# Mean nearest-neighbour distance and band gap of films that contain antimony

Here we collect 6 films that contain antimony together with their mean nearest-neighbour distance and band gap. Every value was calculated with PBEsol, using the unnamed code.

| crystal | crystal structure | film | mean nearest-neighbour distance (Å) | band gap (eV) |
|---|---|---|---|---|
| Al2B3SbN6(11-20) | – | 8 Å, Sb at the surface | 1.62 | 2.501 |
| Li3SbO4(100) | I4/mmm | 8.3 Å | 1.98 | 2.081 |
| AlInSbAs(11-20) | P3m1 | 6.5 Å | 2.54 | 0.694 |
| CdSbS2Br(010) | C2/m | 5.9 Å | 2.55 | 0.993 |
| Sb4Te3Se3(010) | C2/m | 6.2 Å | 2.74 | 0.000 |
| LaSb(001) | rock salt | 9.8 Å | 3.18 | 0.000 |

Crystals with a larger mean nearest-neighbour distance mostly have a smaller band gap. CdSbS2Br(010) and AlInSbAs(11-20) go against this. Although CdSbS2Br(010) has the larger mean nearest-neighbour distance of the two (2.55 Å and 2.54 Å), its band gap of 0.993 eV is larger than the 0.694 eV of AlInSbAs(11-20). Of all the crystals in the table, LaSb(001) has the largest mean nearest-neighbour distance, 3.18 Å, and Al2B3SbN6(11-20) the smallest, 1.62 Å.